### Computed values for crystals that contain osmium: volume per atom and minimum direct gap

For 10 crystals that contain osmium we have calculated the volume per atom and minimum direct gap with PBE, using GPAW, and the results are collected in the following table.

```
crystal	structure	volume per atom (Å³)	minimum direct gap (eV)
Mg2OsH6	Fm-3m	8.2	3.4
Ca2OsH6	Fm-3m	10.6	2.7
Sr2OsH6	Fm-3m	12.4	2.5
Ba2OsH6	Fm-3m	14.8	2.2
OsSnS	Pmn2_1	18.5	0.9
OsSnSe	Pmn2_1	20.1	0.8
RuOsAs4	P2/m	17.3	0.8
OsSnTe	Pmn2_1	22.3	0.8
OsSe2	Pnnm	18.8	0.7
OsSi	P2_13	13.7	0.6
```

The volume per atom tends to run against the minimum direct gap. Crystals whose minimum direct gap is larger mostly show a smaller volume per atom, though not in every case. One departure from the rule is found in OsSnS, whose minimum direct gap of 0.9 eV is larger than the 0.6 eV of OsSi, while its volume per atom of 18.5 Å³ is larger than the 13.7 Å³ of OsSi. The minimum direct gap spans a range from 0.6 eV for OsSi up to 3.4 eV for Mg2OsH6. Volumes calculated with PBE tend to be slightly larger than measured ones, which makes the densities slightly too low.